The table below lists the density of states near the Fermi level, maximum zone-centre phonon frequency without LO shift, density and lattice parameter a of 8 crystals with the hcp structure, all calculated with PBE in GPAW.

```
crystal	DOS within 0.2 eV of the Fermi level (states/eV per atom)	max. phonon at Γ, no LO shift (cm⁻¹)	density (g/cm³)	a (Å)
Lu	1.71	121.5	10.03	3.497
Tl	0.46	82.0	10.92	3.613
Os	0.60	214.2	22.24	2.749
Be	0.07	704.5	1.87	2.277
W	1.00	211.8	18.50	2.776
Cs	1.25	35.5	1.87	5.540
Re	0.81	114.6	20.70	2.774
Rb	0.91	46.2	1.56	5.015
```

- On the whole, maximum zone-centre phonon frequency without LO shift and lattice parameter a move in opposite directions here: a higher maximum zone-centre phonon frequency without LO shift usually comes with a smaller lattice parameter a.
- The trend does not hold for Lu and Re. Lu has a higher maximum zone-centre phonon frequency without LO shift than Re (121.5 cm⁻¹ and 114.6 cm⁻¹). Its lattice parameter a of 3.497 Å is still larger than the 2.774 Å of Re.
- If you sort by maximum zone-centre phonon frequency without LO shift, Be comes out on top with 704.5 cm⁻¹, while Cs sits at the bottom with 35.5 cm⁻¹.

With PBE, calculated volumes are usually a bit larger than measured ones, and densities a bit smaller as a result.